Using PBE in GPAW, we calculated the net spin moment per atom and work function of 9 films that contain manganese, and the results are listed below.

| crystal | crystal structure | film | net moment per atom (μB) | work function (eV) |
|---|---|---|---|---|
| MnS2(001) | Pa-3 | 11.0 Å | 0.67 | 4.888 |
| MnNi2Ge(110) | Heusler | 6.2 Å | 1.10 | 4.569 |
| MnZn(110) | CsCl type | 17.0 Å | 1.54 | 4.607 |
| NbMn2Al(110) | Heusler | 8.5 Å | 0.82 | 4.579 |
| MnGa(110) | P4/mmm | 3.8 Å | 1.71 | 4.374 |
| MnNi2(110) | – | 8 Å, Ni at the surface | 1.58 | 4.456 |
| MnNiSb(110) | half-Heusler | 6.3 Å | 1.34 | 4.453 |
| MnZnTe2(10-10) | – | 11 Å, Te at the surface | 1.21 | 4.759 |
| NbMnAs2(10-10) | – | 9 Å, As at the surface | 0.87 | 4.736 |

At the top end of the work function range sits MnS2(001) with 4.888 eV, and at the bottom end sits MnGa(110) with 4.374 eV. Crystals with a larger work function tend to have a smaller net spin moment per atom, though there are exceptions. Exceptions exist. For MnZnTe2(10-10), the work function is 4.759 eV and the net spin moment per atom 1.21 μB, for NbMn2Al(110) they are 4.579 eV and 0.82 μB, so the work function of MnZnTe2(10-10) is larger while its net spin moment per atom is larger.